### Crystals of space group P2/m that contain tellurium compared by volume per atom and formation energy

For 12 crystals of space group P2/m that contain tellurium, we calculated the volume per atom and formation energy with PET-OMat-S, using UPET. The results are collected in the table that follows. Unlike the other columns, the mean atomic mass requires no calculation of the crystal. The formula alone fixes it.

```
crystal       volume per atom (Å³)  formation energy (eV/atom)  mean atomic mass (u)
CaY2Te4                     35.050                      -1.497                   104
CaScBiTe2Se2                30.712                      -1.103                   101
Pb4Te2SeS                   31.877                      -0.472                   149
Cd4TeSe2S                   25.478                      -0.418                    96
MgZnPb6Te8                  32.833                      -0.417                   147
Sn6TeSe2S3                  27.260                      -0.374                    91
Sn4Te2SeS                   29.470                      -0.350                   105
ZnHgPb6Te8                  34.664                      -0.328                   158
Ge4Te2SeS                   24.246                      -0.116                    82
MnGaTe2I                    31.582                      -0.081                   101
GeSnSb4Te8                  30.830                      -0.020                   121
GeBiSbTe4                   31.114                       0.004                   131
```

- Of all the crystals in the table, CaY2Te4 has the largest volume per atom, at 35.050 Å³, and Ge4Te2SeS has the smallest, at 24.246 Å³.
- Crystals with a higher mean atomic mass tend to have a larger volume per atom as well.
- The tendency does not hold everywhere. Compared with CaY2Te4, Pb4Te2SeS has a higher mean atomic mass (149 u against 104 u) but a smaller volume per atom (31.877 Å³ against 35.050 Å³).
- The tendency does not hold for Sn4Te2SeS and MnGaTe2I either. Here Sn4Te2SeS is the crystal with the higher mean atomic mass, 105 u as opposed to 101 u, while its volume per atom (29.470 Å³) is smaller than that of MnGaTe2I (31.582 Å³).
- Consider Ge4Te2SeS 24.246 Å³, Sn4Te2SeS 29.470 Å³, Pb4Te2SeS 31.877 Å³. As one element is replaced by the next heavier member of its group, the volume per atom increases each time.
- If we separate the 5 crystals that contain sulfur from the rest, the mean volume per atom comes to 27.666 Å³ for that group and 32.398 Å³ for the others.